**Crystals of space group P-4m2 that contain bismuth: lattice parameter a, formation energy, maximum zone-centre phonon frequency without LO shift and density**

Calculations with PET-OMat-S in UPET gave the lattice parameter a, formation energy, maximum zone-centre phonon frequency without LO shift and density of the 6 crystals of space group P-4m2 that contain bismuth in this table.

\begin{tabular}{lrrrr}
\hline
crystal & a (Å) & formation energy (eV/atom) & max. phonon at Γ, no LO shift (cm⁻¹) & density (g/cm³) \\
\hline
LiNd2AgBi4 & 4.556 & -0.59 & 312 & 9.2 \\
Ca2ZrMnBi4 & 4.514 & -0.35 & 179 & 7.7 \\
Ni2BiBr & 3.512 & 0.21 & 220 & 7.7 \\
Ca2TiMnBi4 & 4.495 & -0.31 & 201 & 7.6 \\
Ca2ScMnBi4 & 4.556 & -0.42 & 209 & 7.2 \\
Al2GaBiSb4 & 4.477 & 0.00 & 300 & 5.1 \\
\hline
\end{tabular}

As a tendency, the formation energy is lower where the lattice parameter a is larger. Compare Ca2ZrMnBi4 (lattice parameter a 4.514 Å, formation energy −0.35 eV/atom) with Al2GaBiSb4 (lattice parameter a 4.477 Å, formation energy 0.00 eV/atom): close in lattice parameter a, clearly apart in formation energy. Of these, Ni2BiBr has the highest formation energy (0.21 eV/atom) and LiNd2AgBi4 the lowest formation energy (−0.59 eV/atom).